Unnamed-code calculations with r2SCAN supplied the distance to the site's neighbours, substitution energy, change in volume per atom and maximum gap near the Fermi level of the 15 point defects in crystals that contain sulfur tabulated below.

```
crystal	crystal structure	defect	mean distance to neighbours (Å)	substitution energy (eV)	change in volume (%)	max. gap near the Fermi level (eV)
CdHgTeS	P-4m2	Cl-doped, cell of 32 atoms	2.98	-0.274	2.311	0.242
Sn2PbSe2S	P3m1	Bi-doped, cell of 24 atoms	2.95	1.274	-0.065	0.269
SnS2	Fd-3m	Re-doped, cell of 24 atoms	2.43	0.529	-1.068	0.513
SnPb5Te4S2	Pm	Sb-doped, cell of 24 atoms	3.14	1.674	-0.369	0.560
CdS	zinc blende	Pd-doped, cell of 32 atoms	2.42	2.651	-1.086	0.602
CoSbS	P2_13	P-doped, cell of 48 atoms	2.37	1.022	-0.121	0.701
CdAg2SiS4	Pmn2_1	Sb-doped, cell of 32 atoms	2.50	2.653	2.813	0.742
ZnCdSeS	R3m	Al-doped, cell of 32 atoms	2.34	0.638	1.496	0.921
GaCd2CuS4	I-42m	Ag-doped, cell of 40 atoms	2.55	0.167	1.444	0.993
ScTlS2	P6_3/mmc	Hg-doped, +1% biaxial strain in the (0001) plane, cell of 32 atoms	2.70	6.504	-0.542	1.039
Zn2CdHgS4	P3m1	Mn-doped, cell of 32 atoms	2.43	-0.354	0.706	1.157
Zn2CdS3	I-4m2	As-doped, cell of 30 atoms	2.51	2.507	0.856	1.243
Zn5HgSeS5	P3m1	Te-doped, cell of 48 atoms	2.56	1.207	1.717	1.413
Zn2SeS	P-4m2	Te-doped, cell of 32 atoms	2.59	1.061	2.440	2.036
ZnS	R3m	Te-doped, cell of 30 atoms	2.57	1.330	2.705	2.338
```

Of the crystals listed, Hg-doped ScTlS2 has the highest substitution energy, 6.504 eV, and Mn-doped Zn2CdHgS4 the lowest, -0.354 eV. Across these crystals, distances to the site's neighbours and substitution energies vary without evident connection. Pd-doped CdS and Mn-doped Zn2CdHgS4 have nearly the same distance to the site's neighbours, 2.42 Å and 2.43 Å, but clearly different substitution energies, 2.651 eV and -0.354 eV.

For these energies, the defects are taken as neutral and atoms are exchanged with the pure elements.